For each of 18 crystals that contain arsenic, the volume per atom, elastic constant C11 and minimum optical phonon frequency were calculated using GFN1-xTB as implemented in tblite 0.8.0, and the results are collected in the following table.

```
crystal      structure  volume per atom (Å³)  C11 (GPa)  min. optical phonon at Γ (cm⁻¹)
B6As5N            P31m                  11.7        405                            149.3
BAs              P-6m2                  17.3        396                           -224.4
B4As2PN          P-42m                  10.9        352                            207.0
Al3BAs2P2         P3m1                  19.2        134                             49.9
Al4AsP3          P-4m2                  21.5        124                             74.8
Al3AsP2          P-4m2                  21.5        124                             60.6
Al3Ga2As2P3        R3m                  22.1        119                             39.0
Al6As3P2N         P31m                  19.6        118                             69.0
Al5As4P            R3m                  21.6        115                             39.2
AlGa4As3P2       I-4m2                  22.9        112                             53.5
Al2Ga5As5P2        R3m                  22.9        109                             31.0
Al4SbAsP2          R3m                  22.2        108                             15.2
Al4Ga3As7          R3m                  22.6        107                             28.7
GaIn4AsP4          R3m                  25.8        100                             24.8
In5AsP4            R3m                  26.9        100                             26.1
Al3Ga3SbAs5       P3m1                  23.6         95                             24.2
AlGa7Sb2As6         R3                  22.7         92                             51.0
Ga4SbAs2P        P-42m                  24.8         86                             53.3
```

The elastic constant C11 ranges from 86 GPa for Ga4SbAs2P to 405 GPa for B6As5N. In most cases, a crystal whose volume per atom is larger has an elastic constant C11 that is lower.

AlGa4As3P2 and Al4Ga3As7 depart from this trend: AlGa4As3P2 has the larger volume per atom (22.9 Å³ against 22.6 Å³), yet its elastic constant C11 is higher (112 GPa against 107 GPa). The 4 crystals that contain boron have a mean elastic constant C11 of 322 GPa, compared with 108 GPa for the remainder. In the phonon frequencies tabulated below, a negative entry stands for an imaginary frequency. Such a mode means that the structure is unstable in this form.